**Point defects in crystals that contain indium and their maximum shift of a host atom and outward shift of the neighbours**

In this section we compare 11 point defects in crystals that contain indium. With r2SCAN in VASP, we calculate their maximum shift of a host atom and outward shift of the neighbours, which the table lists.

```
crystal     crystal structure                                               defect  max. shift of a host atom (Å)  mean outward shift of neighbours (Å)
AlIn2As2N                Imm2                          N vacancy, cell of 29 atoms                           0.89                                 0.245
AlIn2SbP2                Imm2  P vacancy (next to 2 Al and 2 In), cell of 29 atoms                           0.65                                −0.271
AlIn3SbP3                 R3m                         Sb vacancy, cell of 31 atoms                           0.52                                −0.258
AlIn2P3                  P3m1           P vacancy (next to 4 In), cell of 23 atoms                           0.45                                −0.215
GaIn3Sb3P                Amm2                         Ga vacancy, cell of 31 atoms                           0.43                                −0.335
GaIn4As5                  R3m           As vacancy (site 5 of 5), cell of 29 atoms                           0.41                                −0.296
In5As4P                   R3m           In vacancy (site 2 of 5), cell of 29 atoms                           0.32                                −0.264
GaIn2Te3                 Immm           Te vacancy (site 1 of 2), cell of 29 atoms                           0.29                                 0.153
GaIn3P4                    Cm                  In-on-Ga antisite, cell of 32 atoms                           0.15                                 0.126
Sc3InN4                I4/mmm                         In vacancy, cell of 31 atoms                           0.08                                 0.077
Al4InAs2P3                R3m    As-on-P antisite (next to 4 Al), cell of 40 atoms                           0.07                                 0.053
```

The N vacancy in AlIn2As2N has the largest maximum shift of a host atom in the table (0.89 Å), and the As-on-P antisite in Al4InAs2P3 has the smallest maximum shift of a host atom (0.07 Å). For this set of crystals, knowing the maximum shift of a host atom tells us little about the outward shift of the neighbours. The 5 crystals that contain aluminium have a mean maximum shift of a host atom of 0.52 Å, while the others average 0.28 Å.